Properties of films with (100) faces: band gap and ionisation energy

Listed here are 8 films with (100) faces with their band gap and ionisation energy. The values were calculated with HISS, using the unnamed plane-wave code. All structures used here had first been relaxed with r2SCAN.

```json
[
  {"crystal": "BaSrCa2Sb2O(100)", "crystal structure": "I4mm", "film": "9.6 Å", "band gap (eV)": 0.705, "ionisation energy (eV)": 2.8},
  {"crystal": "CaPdBN(100)", "crystal structure": "P4/nmm", "film": "9.3 Å", "band gap (eV)": 0.336, "ionisation energy (eV)": 3.1},
  {"crystal": "Mg4NiO5(100)", "crystal structure": "C2/m", "film": "8.6 Å", "band gap (eV)": 0.871, "ionisation energy (eV)": 4.4},
  {"crystal": "MgNb2S4(100)", "crystal structure": "Pnnm", "film": "5.7 Å", "band gap (eV)": 0.796, "ionisation energy (eV)": 4.5},
  {"crystal": "FeAsSe(100)", "crystal structure": "P2_1/c", "film": "10.7 Å", "band gap (eV)": 1.384, "ionisation energy (eV)": 5.7},
  {"crystal": "RhP2(100)", "crystal structure": "P2_1/c", "film": "15.8 Å", "band gap (eV)": 0.441, "ionisation energy (eV)": 5.8},
  {"crystal": "Ag2S3(100)", "crystal structure": "Fdd2", "film": "6.0 Å", "band gap (eV)": 2.178, "ionisation energy (eV)": 6.6},
  {"crystal": "V2O5(100)", "crystal structure": "Pmmn", "film": "3.5 Å", "band gap (eV)": 4.801, "ionisation energy (eV)": 9.5}
]
```

- A higher ionisation energy generally goes with a larger band gap in this table, with some exceptions.
- One exception is RhP2(100): its ionisation energy of 5.8 eV is higher than the 4.4 eV of Mg4NiO5(100), but its band gap, 0.441 eV, is smaller than that of Mg4NiO5(100), 0.871 eV.
- The ionisation energy is highest for V2O5(100) and lowest for BaSrCa2Sb2O(100), the two values being 9.5 eV and 2.8 eV.